Elastic constant C12, Debye temperature and elastic constant C44 across a set of crystals of three elements

The table below lists the elastic constant C12, Debye temperature and elastic constant C44 of 11 crystals of three elements. All values were calculated with PET-MAD-S 1.6 in UPET 0.3.1.

| crystal | C12 (GPa) | elastic Debye temperature (K) | C44 (GPa) |
|---|---|---|---|
| Rb3SiH7 (P4/mbm) | 16.85 | 233 | 8.1 |
| Cs4PCl (P-6m2) | 20.17 | 113 | 8.1 |
| CdHg2Se3 (P3m1) | 37.94 | 149 | 11.4 |
| InHgPt (P3m1) | 82.59 | 126 | 14.5 |
| CsCdF3 (cubic perovskite) | 39.90 | 278 | 23.1 |
| CaLiMg2 (P4/mmm) | 11.90 | 354 | 23.5 |
| Si3Ge2Sn (P3m1) | 42.75 | 360 | 35.2 |
| SnPb6S7 (R-3m) | 32.05 | 219 | 42.1 |
| KMgF3 (cubic perovskite) | 42.88 | 581 | 50.8 |
| Ru4Si3Ge (R3) | 111.35 | 396 | 63.6 |
| Si5CN8 (I-4) | 221.35 | 1123 | 234.9 |

Among these crystals, the elastic constant C12 is highest for Si5CN8 (221.35 GPa) and lowest for CaLiMg2 (11.90 GPa). On the whole, the elastic constant C44 tends to be higher where the elastic constant C12 is higher.

An exception is InHgPt: its elastic constant C12 is higher than that of SnPb6S7 (82.59 GPa against 32.05 GPa), yet its elastic constant C44 is lower (14.5 GPa against 42.1 GPa). A mean elastic constant C12 of 98.08 GPa is found for the 4 crystals that contain silicon, while the other crystals have a mean of 38.20 GPa.